Listed are 12 crystals of space group P4/mmm with their formation energy and Poisson's ratio, as calculated in UPET with PET-OMat-S.

```
crystal    formation energy (eV/atom)  Poisson's ratio
TaNbC2                          -0.58           0.2656
TaAlCu2                         -0.12           0.3135
InAu                            -0.13           0.4713
Ta2SiN                          -0.05           0.3541
Zn2NiHg                         -0.03           0.4065
CaSn2Pb                         -0.36           0.3033
AlNi6Pt                         -0.24           0.3133
Al2SbAs                          0.00           0.3566
BaSrPCl                         -1.65           0.2519
Zr3Mn                           -0.02           0.4159
Mn5Ni2Pt3                       -0.25           0.3177
Fe6PdPt                         -0.01           0.3701
```

Where the formation energy was higher, the Poisson's ratio was mostly higher too. Al2SbAs and InAu did not fit the tendency. Al2SbAs had the higher formation energy, 0.00 eV/atom against -0.13 eV/atom, and still the lower Poisson's ratio, 0.3566 against 0.4713. The highest formation energy was found for Al2SbAs, at 0.00 eV/atom. The lowest formation energy was that of BaSrPCl, at -1.65 eV/atom.